Crystals of two elements: density of states near the Fermi level, formation energy and mean nearest-neighbour distance

The table below lists the density of states near the Fermi level, formation energy and mean nearest-neighbour distance of 9 crystals of two elements. All values were calculated with PBEsol in VASP.

```
crystal           DOS within 0.2 eV of the Fermi level (states/eV per atom)  formation energy (eV/atom)  mean nearest-neighbour distance (Å)
CeTe (rock salt)                                                        3.8                      -1.305                                 3.12
ErP2 (P6/mmm)                                                           2.5                      -0.822                                 2.57
TaNb3 (P4/mmm)                                                          1.5                      -0.005                                 2.83
ZrCu (CsCl type)                                                        1.4                      -0.110                                 2.79
TiPd (P2_1/m)                                                           1.1                      -0.568                                 2.67
Ru2N (rutile)                                                           0.8                       0.310                                 1.96
Mn3Sn (I4/mmm)                                                          0.6                       0.059                                 2.66
Pd4Se (P-42_1c)                                                         0.5                      -0.169                                 2.45
BiP6 (C2/m)                                                             0.4                       0.151                                 2.35
```

The mean nearest-neighbour distance and the density of states near the Fermi level tend to increase together. The tendency does not hold for ZrCu and ErP2: ZrCu has the larger mean nearest-neighbour distance, 2.79 Å against 2.57 Å, but a lower density of states near the Fermi level, 1.4 states/eV per atom against 2.5 states/eV per atom. The mean nearest-neighbour distance ranges from 1.96 Å for Ru2N to 3.12 Å for CeTe.